### Calculated formation energy and Fermi velocity of crystals of space group R3m

For 16 crystals of space group R3m, formation energy and Fermi velocity were computed. The method was PBEsol, and the program was VASP. The table shows the results.

```
crystal	formation energy (eV/atom)	mean Fermi velocity (×10⁵ m/s)
HfTiNO	-2.2445	5.5
YAuSeO	-1.5124	2.6
HfVSiC	-0.5557	2.9
HfWSiC	-0.3713	3.9
AuBiSeO	-0.2769	3.7
ZnNiTe2	-0.1469	4.6
ZnFeTe2	0.0354	1.3
CoNi2Cu	0.0364	3.0
GaSbAsP	0.0887	4.2
CdRuP2	0.0989	3.7
NiCu2Ag	0.1367	5.4
Fe2AsI	0.1665	2.1
TaGe2Sb	0.1774	3.9
CoSnSb2	0.2554	4.0
VAlGe2	0.3532	2.3
HgSnAsN	0.4414	3.6
```

In this table, the formation energy does not follow the Fermi velocity in any clear way. For the 3 crystals that contain oxygen, the formation energy averages -1.3446 eV/atom. For the remaining crystals it averages 0.0551 eV/atom.